Below are 7 sheets that contain hafnium. The ionisation energy and electron affinity in the table come from PBEsol calculations run in Quantum ESPRESSO.

| crystal | ionisation energy (eV) | electron affinity (eV) |
|---|---|---|
| Hf2TiS6 | 6.124 | 5.591 |
| ZrHfSnS6 | 6.555 | 5.888 |
| ZrHf2SeS5 | 6.171 | 5.211 |
| HfSn3S8 | 6.758 | 5.891 |
| HfSO4 | 4.975 | 4.940 |
| HfPt2SnS8 | 6.244 | 5.221 |
| ZrHf2Se6 | 5.478 | 5.099 |

The extremes of the electron affinity are HfSn3S8 at 5.891 eV and HfSO4 at 4.940 eV. There is a tendency for the electron affinity to be larger where the ionisation energy is higher. An exception to this is ZrHf2SeS5 compared with Hf2TiS6. Its ionisation energy is higher (6.171 eV against 6.124 eV), and still its electron affinity (5.211 eV) is smaller than that of Hf2TiS6 (5.591 eV). Of these crystals, 3 contain tin. Their mean electron affinity is 5.667 eV, while the others have a mean of 5.210 eV.